**Worked example: maximum atomic spin moment and maximum gap near the Fermi level of point defects in crystals that contain oxygen**

Below are 9 point defects in crystals that contain oxygen. For each one the maximum atomic spin moment and maximum gap near the Fermi level were calculated with r2SCAN, using GPAW 26.7.0. The structures used here come from an earlier relaxation with PBE.

```
crystal    crystal structure                                      defect  max. spin moment of an atom (μB)  max. gap near the Fermi level (eV)
Al3GaO6                   R3                  Ge-doped, cell of 40 atoms                              0.29                                3.42
LaYO3                     Cm            H interstitial, cell of 31 atoms                              0.05                                3.23
MgTi2O5                 Cmcm                Mg vacancy, cell of 47 atoms                              0.19                                2.95
ScAlGa2O6                 Cm  Ga vacancy (site 2 of 2), cell of 29 atoms                              0.44                                2.57
Zn4SiSnO8              F-43m                Zn vacancy, cell of 27 atoms                              0.14                                1.79
LaScNb2O8                I-4           Cu interstitial, cell of 25 atoms                              0.46                                1.64
MgZnW2O8                  P2   W vacancy (site 1 of 2), cell of 23 atoms                              0.71                                1.41
Li2CuO2                 Immm                                       25% F                              0.35                                0.75
Ga2CoO4               spinel           Li interstitial, cell of 29 atoms                              2.55                                0.28
```

Of all the crystals, Ge-doped Al3GaO6 has the largest maximum gap near the Fermi level. It is 3.42 eV. At the other end stands the Li interstitial in Ga2CoO4, with 0.28 eV. There is a trend. A larger maximum gap near the Fermi level tends to go with a smaller maximum atomic spin moment. The trend fails for Ge-doped Al3GaO6 and the Zn vacancy in Zn4SiSnO8. Their maximum gap near the Fermi level values are 3.42 eV and 1.79 eV. Their maximum atomic spin moment values are 0.29 μB and 0.14 μB. The maximum atomic spin moment of Ge-doped Al3GaO6 is larger, although its maximum gap near the Fermi level is larger. Another exception is the Cu interstitial in LaScNb2O8 compared with Li2CuO2 with 25% F. Its maximum gap near the Fermi level is larger: 1.64 eV, while Li2CuO2 with 25% F has 0.75 eV. Still, its maximum atomic spin moment of 0.46 μB is larger than the 0.35 μB of Li2CuO2 with 25% F.